### Computed mean nearest-neighbour distance, band gap and surface energy of films that contain lanthanum

The mean nearest-neighbour distance, band gap and surface energy given here for 7 films that contain lanthanum came from r2SCAN+rVV10 calculations run in the unnamed code.

\begin{tabular}{lrrrrr}
\hline
crystal & crystal structure & film & mean nearest-neighbour distance (Å) & band gap (eV) & surface energy (J/m²) \\
\hline
LaTaO4(010) & P2/c & 17.0 Å & 1.986 & 4.38 & 0.9 \\
KLaTi2O6(100) & I-42m & 5.5 Å & 1.970 & 3.50 & 1.1 \\
LaY3O6(11-20) & P3m1 & 7.4 Å & 2.198 & 3.20 & 1.5 \\
LaY4N5(11-20) & R-3m & 7.0 Å & 2.235 & 1.13 & 2.1 \\
LaNiBi(110) & half-Heusler & 4.7 Å & 2.495 & 0.69 & 1.0 \\
LaI(11-20) & NiAs type & 6.0 Å & 3.281 & 0.00 & 0.8 \\
La2Ni2Sn(100) & P4/mbm & 7.5 Å & 2.583 & 0.00 & 1.3 \\
\hline
\end{tabular}

No clear connection between the mean nearest-neighbour distance and the surface energy appeared in these data.